Point defects in crystals that contain tellurium: defect formation energy and outward shift of the neighbours

Each row is one of 17 point defects in crystals that contain tellurium, with its calculated defect formation energy and outward shift of the neighbours. The method was PET-MAD-S 1.6+D3(BJ), and the program was UPET 0.3.1.

| crystal | crystal structure | defect | defect formation energy (eV) | mean outward shift of neighbours (Å) |
|---|---|---|---|---|
| CuAgHgGeTe4 | I-4 | Te-on-Ge antisite, cell of 32 atoms | 1.400 | 0.28 |
| Cd5HgTe6 | P3m1 | Te-on-Cd antisite (site 2 of 5), cell of 36 atoms | 2.505 | 0.15 |
| B2Te5 | I4/m | B vacancy, cell of 27 atoms | 1.047 | 0.14 |
| Mo4Te3S5 | Cm | Te-on-S antisite (site 5 of 5), cell of 24 atoms | 1.156 | 0.12 |
| W2TeS3 | P3m1 | S-on-W antisite (next to 3 S and 3 Te), cell of 24 atoms | 4.290 | 0.08 |
| BiSb3Te4Se2 | Pm | Bi-on-Sb antisite (site 1 of 3), cell of 30 atoms | -0.385 | 0.05 |
| WMoTeSe3 | P3m1 | Te-on-Se antisite (site 3 of 3), cell of 24 atoms | 0.734 | 0.05 |
| Mo4TeSe4S3 | Cm | Se vacancy (site 4 of 4), cell of 23 atoms | 2.875 | 0.05 |
| BiSb3Te5Se | R3m | Sb vacancy (site 2 of 3), cell of 29 atoms | 1.830 | 0.04 |
| Mo4Te3SeS4 | Pm | Se-on-Te antisite (site 3 of 3), cell of 24 atoms | -0.680 | -0.06 |
| Zn5CdTe6 | Cm | Te vacancy (site 3 of 6), cell of 23 atoms | 3.705 | -0.08 |
| Sb4Te3S3 | – | S vacancy (3-fold site), sheet, cell of 19 atoms | 1.330 | -0.10 |
| Bi2Sb4Te9 | Cm | Te vacancy (site 1 of 9), cell of 29 atoms | 1.656 | -0.18 |
| ZnTe | Imm2 | Zn vacancy, −3% biaxial strain in the (110) plane, cell of 31 atoms | 1.311 | -0.20 |
| Sb4Te3Se3 | P-1 | Se vacancy (3-fold site), cell of 29 atoms | 1.761 | -0.21 |
| YTeF | R-3m | F vacancy, cell of 23 atoms | 4.840 | -0.28 |
| Ga2TeSe | P3m1 | Ga vacancy (site 5 of 8), cell of 47 atoms | 2.342 | -0.68 |

No crystal in the table exceeds the Te-on-Ge antisite in CuAgHgGeTe4 in outward shift of the neighbours, at 0.28 Å. None falls below the Ga vacancy in Ga2TeSe, at -0.68 Å. No clear link between defect formation energy and outward shift of the neighbours appears here.